## Computed Grüneisen parameter, heat capacity at 300 K, Debye temperature and effective electron mass for a set of crystals of three elements

The table lists the Grüneisen parameter, heat capacity at 300 K, Debye temperature and effective electron mass of 7 crystals of three elements, calculated with PBEsol in VASP.

```
crystal           Grüneisen parameter at 300 K  isobaric heat capacity at 300 K (J/(K·mol of atoms))  elastic Debye temperature (K)  electron mass (mₑ)
CdGeN2 (R-3m)                             2.04                                                 20.59                          481.4               0.111
Rb4Br3Cl (Pm-3m)                          1.67                                                 26.15                          145.3               0.379
K7NaS4 (P-43m)                            1.41                                                 24.94                          237.4               0.346
Ga2InN3 (P3m1)                            0.83                                                 18.61                          500.1               0.072
Zn2SeO (P-4m2)                            0.78                                                 22.61                          301.6               0.066
ZnCdTe2 (P3m1)                            0.66                                                 24.32                          183.6               0.071
Zr3TiO8 (C222)                            0.29                                                 19.07                          421.9               0.793
```

The heat capacity at 300 K shows no obvious dependence on the effective electron mass across the table.